## Computed Grüneisen parameter, maximum zone-centre phonon frequency without LO shift and heat capacity at 300 K for crystals that contain palladium

For 14 crystals that contain palladium, the Grüneisen parameter, maximum zone-centre phonon frequency without LO shift and heat capacity at 300 K were calculated with PET-OMAD-S using UPET, and the results are given in the table.

```
crystal      structure  Grüneisen parameter at 300 K  max. phonon at Γ, no LO shift (cm⁻¹)  isobaric heat capacity at 300 K (J/(K·mol of atoms))
YPd2Sn         Heusler                         3.256                                   174                                                    26
InPd3       Cu3Au type                         2.646                                   201                                                    25
TlPd3           I4/mmm                         2.384                                   189                                                    25
ScInPd2        Heusler                         2.404                                   213                                                    25
MgPdBi    half-Heusler                         2.134                                   203                                                    25
AuPd3       Cu3Au type                         2.231                                   209                                                    25
CuPd         CsCl type                         2.345                                   220                                                    24
TiAlPd2        Heusler                         2.588                                   269                                                    24
ZrPdSn    half-Heusler                         1.785                                   193                                                    24
LiMgCdPd         F-43m                         1.772                                   348                                                    24
Pd2Si     antifluorite                         2.074                                   320                                                    23
TaPdSi            Pnma                         2.446                                   392                                                    23
Co3PdSi4            R3                         2.059                                   412                                                    22
PdO           P4_2/mmc                         1.014                                   623                                                    19
```

In most cases, the heat capacity at 300 K is lower where the maximum zone-centre phonon frequency without LO shift is higher. Counter to the trend, ScInPd2 shows a heat capacity at 300 K of 25 J/(K·mol of atoms), which is higher than the 24 J/(K·mol of atoms) found for ZrPdSn, even though ScInPd2 has the higher maximum zone-centre phonon frequency without LO shift (213 cm⁻¹ against 193 cm⁻¹).